Overview of change in volume per atom and density of states near the Fermi level in point defects in crystals that contain cadmium

The table below lists the change in volume per atom and density of states near the Fermi level of 12 point defects in crystals that contain cadmium, all calculated with r2SCAN in VASP 6.6.1.

```
crystal    crystal structure                      defect  change in volume (%)  DOS within 0.4 eV of the Fermi level (states/eV per atom)
CdO                rock salt  Al-doped, cell of 32 atoms                  −1.7                                                       0.04
Cd4Se3S                Pm-3m                    6.25% In                   0.3                                                       0.06
CdSnSe2               P4/mmm  Sb-doped, cell of 32 atoms                   1.3                                                       0.17
Cd2SnSe2S               P3m1                      25% Ga                  −1.7                                                       0.19
Na2CdPb                F-43m  Bi-doped, cell of 32 atoms                   2.8                                                       0.22
Mg4CdAg5              P4/mmm                    12.5% In                   1.0                                                       0.25
SrInCdSb2               P3m1                    8.33% Sn                  −0.4                                                       0.26
Cd4TeSe3              P4/mmm  Sb-doped, cell of 32 atoms                  −0.2                                                       0.27
CdPd5As               P4/mmm                       5% Zn                  −0.2                                                       0.28
Li2CdAu              Heusler                    12.5% Hg                   1.1                                                       0.28
Nb2Cd3P4               P-43m  Mg-doped, cell of 36 atoms                  −0.3                                                       0.55
SrCd               CsCl type                    12.5% Zr                  −5.7                                                       0.65
```

The table shows no clear relationship between the density of states near the Fermi level and the change in volume per atom. Of all the entries, Bi-doped Na2CdPb comes out with the largest change in volume per atom (2.8 %) and SrCd with 12.5% Zr with the smallest change in volume per atom (−5.7 %).